# Work function and density of states near the Fermi level of sheets that contain selenium

Using rev-vdW-DF2 in CP2K, the work function and density of states near the Fermi level were calculated for 8 sheets that contain selenium, and the results are tabulated below. Structures come from an earlier relaxation with PBE+D3(BJ).

```
crystal	form	work function (eV)	DOS within 0.2 eV of the Fermi level (states/eV per atom)
NbTeSe	2 layers	4.4	1.0
TaSe2	2 layers	5.6	0.8
TaSeS	3 layers	5.1	0.5
TaWSeS3	2 layers	6.0	0.5
ReMoSe4	2 layers	4.3	0.4
WMo3Te7Se	2 layers	4.4	0.3
Ta2NiSe5	2 layers	5.1	0.2
ZrHfTe2Se2	4 layers	4.9	0.2
```

Sorting by work function does not bring the density of states near the Fermi level into any clear order.